# Table of mean nearest-neighbour distance, maximum zone-centre phonon frequency without LO shift and band gap for crystals that contain cerium

Calculated values of mean nearest-neighbour distance, maximum zone-centre phonon frequency without LO shift and band gap are given for 8 crystals that contain cerium. All calculations were carried out in GPAW at the PBE level.

| crystal | structure | mean nearest-neighbour distance (Å) | max. phonon at Γ, no LO shift (cm⁻¹) | band gap (eV) |
|---|---|---|---|---|
| CeO2 | fluorite | 2.37 | 419 | 1.84 |
| CeSO | half-Heusler | 2.65 | 310 | 1.07 |
| CeSeO | half-Heusler | 2.74 | 217 | 0.89 |
| CeTeO | half-Heusler | 2.92 | 176 | 0.65 |
| CeAg2As2 | P-3m1 | 2.74 | 166 | 0.41 |
| CeCdNi4 | F-43m | 2.63 | 287 | 0.00 |
| CeB6 | Pm-3m | 1.83 | 1298 | 0.00 |
| CeCuAgGe2 | I-4m2 | 2.66 | 252 | 0.00 |

No tendency linking the band gap to the mean nearest-neighbour distance could be identified from these data. The 4 crystals that contain oxygen have a mean band gap of 1.11 eV, against 0.10 eV for the rest. A steady decrease of the band gap is observed on going down the group in CeSO 1.07 eV, CeSeO 0.89 eV, CeTeO 0.65 eV.